The 10 point defects in crystals that contain sulfur in the table were treated with PBE in the unnamed plane-wave code, and their distance to the site's neighbours, maximum atomic spin moment and maximum gap near the Fermi level are given as calculated.

```
crystal,crystal structure,defect,mean distance to neighbours (Å),max. spin moment of an atom (μB),max. gap near the Fermi level (eV)
MnCd2S3,P3m1,"Se-doped, cell of 24 atoms",2.61,4.193,0.34
CdS,I-4m2,"25% Mn, +2% biaxial strain in the (001) plane",2.43,4.097,0.44
MnS,Cmc2_1,"As-doped, cell of 32 atoms",2.47,3.866,0.73
Rb4Ni3Pd3S8,C2,"Cr-doped, cell of 36 atoms",2.37,3.093,0.26
CuInS2,P6_3/mmc,"Ni-doped, cell of 32 atoms",2.10,0.738,0.23
Hg3S2Cl2,I2_13,12.5% Se,2.80,0.469,0.63
MgS,rock salt,"P-doped, cell of 54 atoms",2.63,0.328,2.18
MgZn5S6,Cm,"Cu-doped, cell of 36 atoms",2.32,0.327,1.91
Ti4SN4O,Cm,"C-doped, cell of 30 atoms",2.02,0.317,1.00
Ga4In2SeS5,–,"Zn-doped, sheet, cell of 36 atoms",2.47,0.087,1.13
```

The smallest distance to the site's neighbours, 2.02 Å, belongs to C-doped Ti4SN4O, and the largest, 2.80 Å, to Hg3S2Cl2 with 12.5% Se. Across the table, the distance to the site's neighbours varies without evident dependence on the maximum atomic spin moment.